For 9 nitrogen vacancies in crystals that contain nitrogen, the following table gives the density of states near the Fermi level and defect formation energy as calculated with PBE in VASP.

| crystal | crystal structure | defect | DOS within 0.4 eV of the Fermi level (states/eV per atom) | defect formation energy (eV) |
|---|---|---|---|---|
| ZrTi7N4 | Amm2 | N vacancy (site 2 of 3), cell of 23 atoms | 0.66 | 4.229 |
| Ti2NbN3 | Immm | N vacancy (site 1 of 2), cell of 29 atoms | 0.45 | 2.110 |
| TaMoN2 | P-3m1 | N vacancy, cell of 35 atoms | 0.40 | 2.442 |
| TaNb2N3 | P-6m2 | N vacancy (next to 3 Nb and 3 Ta), cell of 23 atoms | 0.28 | 4.510 |
| TaNbN2 | Amm2 | N vacancy, +3% biaxial strain in the (11-20) plane, cell of 31 atoms | 0.27 | 2.746 |
| HfNbCN | P3m1 | N vacancy, cell of 35 atoms | 0.24 | 2.291 |
| TaN | P-62m | N vacancy, cell of 35 atoms | 0.19 | 0.943 |
| AlGaAsN | P3m1 | N vacancy (next to 1 Al), cell of 35 atoms | 0.18 | 1.781 |
| Ga4AsPN2 | P3m1 | N vacancy (site 2 of 2), cell of 31 atoms | 0.13 | 1.455 |

The density of states near the Fermi level ranges from 0.13 states/eV per atom for the N vacancy in Ga4AsPN2 to 0.66 states/eV per atom for the N vacancy in ZrTi7N4. The density of states near the Fermi level and the defect formation energy largely go together: a higher density of states near the Fermi level usually comes with a higher defect formation energy. The tendency does not hold for the N vacancy in Ti2NbN3 and the N vacancy in TaNbN2. With 0.45 states/eV per atom against 0.27 states/eV per atom, the N vacancy in Ti2NbN3 has the higher density of states near the Fermi level, yet its defect formation energy is lower: 2.110 eV against 2.746 eV.